Density, elastic constant C44 and shear modulus across a set of crystals of three elements

The table lists 10 crystals of three elements together with their density, elastic constant C44 and shear modulus, as calculated with MACE-MPA-0 in MACE.

```
crystal   structure  density (g/cm³)  C44 (GPa)  shear modulus (GPa)
InAgPb2       P-6m2            8.973       12.0                  5.8
Pt2IN         P-4m2           11.430       13.3                 17.8
MgCu2Sn    P6_3/mmc            6.682       13.7                 20.7
GaIn3As4       P3m1            5.223       21.3                 23.6
Sn3SeS2       P-3m1            5.314       33.2                 20.1
Ge3Sn3N8        P-6            5.537       38.7                 47.4
V2MnCo       P4/mmm            7.475       71.1                 63.7
NiPtRh6       P-6m2           12.904       72.4                 97.0
Al2PtIr      P4/mmm           12.878       77.1                 84.5
ZrFe6Si6     P6/mmm            6.209       86.9                100.3
```

Knowing the shear modulus of a crystal in this table tells us little about its density. Of the crystals in the table, NiPtRh6 has the highest density, at 12.904 g/cm³, and GaIn3As4 the lowest, at 5.223 g/cm³.